This table covers 10 elemental crystals. The volume per atom and density shown for each were computed with rev-vdW-DF2, and the runs were done in VASP.

| crystal | structure | volume per atom (Å³) | density (g/cm³) |
|---|---|---|---|
| Os | hcp | 14.18 | 22.28 |
| Au | fcc | 17.52 | 18.67 |
| Te | R-3m | 32.41 | 6.54 |
| As | R-3m | 21.96 | 5.67 |
| Se | P3_121 | 25.29 | 5.18 |
| Ge | diamond | 23.46 | 5.14 |
| Ge | P6_3/mmc | 23.49 | 5.13 |
| Mg | hcp | 22.69 | 1.78 |
| Rb | I4/mmm | 85.66 | 1.66 |
| Na | bcc | 36.11 | 1.06 |

On the whole, a higher density goes with a smaller volume per atom, but not in every case. One exception is Te, with a density of 6.54 g/cm³ and a volume per atom of 32.41 Å³, compared with Mg, with a density of 1.78 g/cm³ and a volume per atom of 22.69 Å³. Its density is higher, but its volume per atom is larger. Te has the larger volume per atom, yet it is the denser of the two. The reason is that its atoms are heavier on average: 127.60 u against 24.30 u for Mg.